Densities of states near the Fermi level, crystals of space group R3m

Listed below are 12 crystals of space group R3m. Their densities of states near the Fermi level were calculated in SIESTA with vdW-DF-cx. Geometries come from a relaxation with PBEsol. The mean atomic mass is not a calculated result. It follows from the formula.

| crystal | DOS within 0.2 eV of the Fermi level (states/eV per atom) | mean atomic mass (u) |
|---|---|---|
| HfTiC | 0.57 | 79 |
| AlAuTe2 | 0.19 | 120 |
| ZrHfC | 0.49 | 94 |
| ZrNbMoC2 | 0.30 | 61 |
| HfNbPb2O6 | 0.40 | 78 |
| NbCrSiC | 0.91 | 46 |
| Ga2BiAs | 0.10 | 106 |
| Ga2PN | 0.08 | 46 |
| TaNbMoC2 | 0.51 | 79 |
| Ga4As2PN | 0.07 | 59 |
| In4As2PN | 0.09 | 82 |
| FeNiPdPt | 0.99 | 104 |

Of all entries, FeNiPdPt has the highest density of states near the Fermi level and Ga4As2PN the lowest density of states near the Fermi level, with 0.99 states/eV per atom and 0.07 states/eV per atom. In this table, mean atomic mass does not follow density of states near the Fermi level in any clear way. Crystals that contain phosphorus (3 of them) average 0.08 states/eV per atom in density of states near the Fermi level, against 0.50 states/eV per atom for the others.